## Computed Young's modulus and volume per atom for crystals of two elements

For 13 crystals of two elements, we calculated the Young's modulus and volume per atom. The calculations used HSE06 and were carried out in the unnamed code.

| crystal | Young's modulus (GPa) | volume per atom (Å³) |
|---|---|---|
| PtSb (NiAs type) | 84 | 20.605 |
| CoGe2 (fluorite) | 80 | 14.438 |
| NbMo (CsCl type) | 175 | 16.438 |
| TaN (rock salt) | 353 | 10.507 |
| ThBi (NiAs type) | 78 | 34.660 |
| TaAs (rock salt) | 164 | 17.739 |
| RhSn2 (fluorite) | 94 | 21.019 |
| CoSi2 (fluorite) | 192 | 12.381 |
| HfN (rock salt) | 430 | 11.553 |
| ThBi (CsCl type) | 79 | 30.166 |
| ZnS (rock salt) | 133 | 16.366 |
| LaS (rock salt) | 110 | 25.113 |
| MgS (zinc blende) | 57 | 22.700 |

Look down the table, and a pattern appears. A larger volume per atom generally goes with a lower Young's modulus. The tendency does not hold for TaAs and CoGe2. Of the two, TaAs has the larger volume per atom, at 17.739 Å³ compared with 14.438 Å³. But its Young's modulus of 164 GPa is higher than the 80 GPa of CoGe2. At the top of the volume per atom scale sits ThBi (NiAs type), with 34.660 Å³. At the bottom sits TaN, with 10.507 Å³.